## Crystals that contain barium: minimum direct gap, density and volume per atom

The table below lists the minimum direct gap, density and volume per atom of 14 crystals that contain barium, as calculated with PBE+D3(BJ) in SIESTA 5.4.2. The mean atomic mass is determined by the formula alone and does not come from the calculations.

| crystal | structure | mean atomic mass (u) | minimum direct gap (eV) | density (g/cm³) | volume per atom (Å³) |
|---|---|---|---|---|---|
| Ba4Sb2O | I4/mmm | 115.5 | 0.89 | 5.42 | 35.4 |
| Ba2AgSb | Heusler | 126.1 | 0.57 | 5.99 | 35.0 |
| Ba2NaLiBi2 | P-62m | 120.4 | 0.52 | 5.83 | 34.3 |
| Ba2NaLiSb2 | P-62m | 91.4 | 0.74 | 4.63 | 32.7 |
| Ba3ZnP2S | P4/mmm | 81.6 | 0.92 | 4.16 | 32.6 |
| BaS | rock salt | 84.7 | 2.44 | 4.33 | 32.5 |
| BaS2 | Cmcm | 67.2 | 1.76 | 3.61 | 30.9 |
| Ba2SO | R-3m | 80.7 | 2.21 | 5.07 | 26.4 |
| Ba2NaLiP2 | P-62m | 61.1 | 0.78 | 3.84 | 26.4 |
| BaAgTeF | P4/nmm | 97.9 | 1.77 | 6.65 | 24.5 |
| BaLiTeF | P4/nmm | 72.7 | 2.89 | 5.00 | 24.2 |
| BaBiBrO2 | I4mm | 91.6 | 1.95 | 6.65 | 22.9 |
| BaCaF4 | R-3m | 42.2 | 6.65 | 4.15 | 16.9 |
| BaSn2PbO6 | Pmm2 | 67.8 | 1.08 | 7.76 | 14.5 |

As a rule, the crystals with the larger volume per atom are those with the smaller minimum direct gap. BaS and BaSn2PbO6 run against this tendency. Although BaS has the larger volume per atom (32.5 Å³, compared with 14.5 Å³ for BaSn2PbO6), its minimum direct gap of 2.44 eV is larger than the 1.08 eV of BaSn2PbO6. Taken together, the 3 crystals that contain fluorine give a mean minimum direct gap of 3.77 eV, the remaining ones a mean of 1.26 eV. No statement on whether all of these crystals can be made follows from calculations of this kind, and some of them exist only on paper.